### Densities of states near the Fermi level of crystals of space group R3m

Below are 9 crystals of space group R3m. Their densities of states near the Fermi level were calculated using r2SCAN+D4 as implemented in VASP 6.6.1. The crystal structures had been relaxed beforehand with PBE+D3(BJ). The mean atomic mass column is derived from the formula and is not a result of the runs.

```
crystal    DOS within 0.2 eV of the Fermi level (states/eV per atom)  mean atomic mass (u)
AuSbSeS                                                        0.676                107.44
Al2B2AsN3                                                      0.095                 24.07
Al2TeSe2                                                       0.184                 67.90
AuBiSeS                                                        0.231                129.25
GaSbTe2Se                                                      0.134                105.13
Ga2TeSe2                                                       0.266                 85.00
AlAuNCl                                                        0.487                 68.35
AlAgNCl                                                        0.402                 46.08
In3SbTe6                                                       0.233                123.18
```

In this table there is no clear relation between mean atomic mass and density of states near the Fermi level.